Crystals that contain molybdenum and their calculated density, formation energy and volume per atom

For each of 11 crystals that contain molybdenum, the workflow calculated the density, formation energy and volume per atom with PBE, using CP2K. The results are collected in the following table. Volumes calculated with PBE tend to come out slightly larger than measured ones, which makes the densities slightly too low. These calculations leave open whether all the crystals can be made, since some of them have so far existed only on paper.

| crystal | density (g/cm³) | formation energy (eV/atom) | volume per atom (Å³) |
|---|---|---|---|
| GaMo3 (Pm-3n) | 9.60 | −0.1479 | 15.5 |
| NbMo4 (R-3m) | 9.41 | 0.3268 | 16.8 |
| Ti2TaVMo2 (Pmma) | 8.68 | 0.1068 | 16.6 |
| MoC (NiAs type) | 8.54 | −0.0242 | 10.5 |
| Hf2WMoSi8 (C222) | 7.98 | −0.3995 | 14.9 |
| MoC (zinc blende) | 6.91 | 0.4079 | 13.0 |
| ZrTaMoSi6 (P2) | 6.64 | −0.4910 | 14.9 |
| TiMoSi2Ge2 (C2) | 6.38 | −0.2970 | 15.0 |
| Li2ZrMoO4 (P-6m2) | 5.35 | −2.1141 | 10.3 |
| Sr3TiMoO8 (R3m) | 4.36 | −2.7731 | 15.7 |
| AlCuMo2S8 (P2) | 4.21 | −0.4501 | 17.7 |

For most pairs of crystals in the table, the one whose density is higher also has the higher formation energy. The tendency does not hold for GaMo3 and MoC (zinc blende). Here the crystal with the higher density is GaMo3 (9.60 g/cm³ against 6.91 g/cm³), but the formation energy of GaMo3 (−0.1479 eV/atom) is lower than that of MoC (zinc blende) (0.4079 eV/atom). The comparison of Li2ZrMoO4 with AlCuMo2S8 gives another exception. Although the density of Li2ZrMoO4 is higher at 5.35 g/cm³, against 4.21 g/cm³ for AlCuMo2S8, its formation energy of −2.1141 eV/atom is lower than the −0.4501 eV/atom found for AlCuMo2S8.